For 8 crystals of space group I4mm, we calculated the electronic permittivity, density and static permittivity with PBE+D3(BJ), using VASP, and the results are collected in the table below.

| crystal | electronic relative permittivity | density (g/cm³) | static relative permittivity |
|---|---|---|---|
| YBiTeO2 | 11.2 | 7.849 | 47.64 |
| Bi4BrCl3O4 | 6.3 | 7.806 | 41.66 |
| Bi3SbBr4O4 | 6.9 | 7.582 | 55.28 |
| ZnSn3O4 | 7.5 | 5.910 | 16.48 |
| LaY3I4O4 | 4.9 | 5.652 | 13.53 |
| Mg3PbO4 | 3.9 | 4.354 | 8.23 |
| MgSnO2 | 4.3 | 4.266 | 9.24 |
| MgSnS2 | 11.7 | 4.085 | 74.45 |

Of all the entries, YBiTeO2 reaches the highest density, 7.849 g/cm³, whereas MgSnS2 shows the lowest, 4.085 g/cm³. Sorting the crystals by static permittivity brings no visible order to their density. Averaged over the 3 crystals that contain bismuth, the density is 7.746 g/cm³, compared with 4.853 g/cm³ for the remaining ones.